### Results for crystals that contain lutetium: mean nearest-neighbour distance and density

The following table lists 11 crystals that contain lutetium together with their mean nearest-neighbour distance and density, values that were obtained from CHGNet 0.3.0 calculations carried out in the chgnet package. Unlike the other columns, the mean atomic mass is not calculated but simply follows from the formula of each crystal.

```
crystal    structure  mean nearest-neighbour distance (Å)  density (g/cm³)  mean atomic mass (u)
LuZn       CsCl type                               3.0327              9.3                 120.2
Lu4PdGe8        Pmm2                               2.6992              8.8                 106.7
LuNi4Sn        F-43m                               2.6083             10.3                  88.1
LuIr2Si2      I4/mmm                               2.5299             12.5                 123.1
LuNi2Si2      I4/mmm                               2.4315              8.0                  69.7
Lu2O3          P-3m1                               2.2200             10.4                  79.6
LuCo3B2       P6/mmm                               2.2071              9.7                  62.2
LuH2        fluorite                               2.1772              9.2                  59.0
LaLuSc2O6      P-3m1                               2.1310              5.8                  50.0
LaLuAl2O6         R3                               1.9864              7.2                  46.4
LuAl2GaO6         R3                               1.9327              6.5                  39.5
```

Within this set, LuZn has the largest mean nearest-neighbour distance, at 3.0327 Å, whereas LuAl2GaO6 has the smallest mean nearest-neighbour distance, at 1.9327 Å. Looking across the table, the mean nearest-neighbour distance is mostly larger where the mean atomic mass is higher, even if this does not hold for every pair of crystals. An exception can be seen in LuIr2Si2 compared with Lu4PdGe8, since LuIr2Si2 has a higher mean atomic mass (123.1 u as opposed to 106.7 u) but a smaller mean nearest-neighbour distance (2.5299 Å as opposed to 2.6992 Å).